## Crystals that contain yttrium: minimum direct gaps

For this exercise I calculated the minimum direct gaps of 8 crystals that contain yttrium with G0W0@PBE, running ABINIT, and collected the results in the table below. I took crystal structures that had already been relaxed with PBE. I did not calculate the mean atomic mass. It comes directly from the chemical formula.

| crystal | structure | minimum direct gap (eV) | mean atomic mass (u) |
|---|---|---|---|
| YGaN2 | P3m1 | 1.5 | 46.7 |
| YScAlN3 | P3m1 | 2.4 | 33.8 |
| YN | zinc blende | 2.9 | 51.5 |
| LiYSeO | P3m1 | 3.1 | 47.7 |
| YBe2N2Cl | P-6m2 | 3.3 | 28.4 |
| YTaO4 | P-4m2 | 4.2 | 55.6 |
| YAlO3 | cubic perovskite | 5.3 | 32.8 |
| YClO | P4/nmm | 6.9 | 46.8 |

The minimum direct gap ranges from 1.5 eV for YGaN2 up to 6.9 eV for YClO. Mean atomic mass does not follow minimum direct gap here in any way I can make out. I split the table into the 4 crystals that contain oxygen and the remaining ones. Their mean minimum direct gaps are 4.9 eV and 2.5 eV.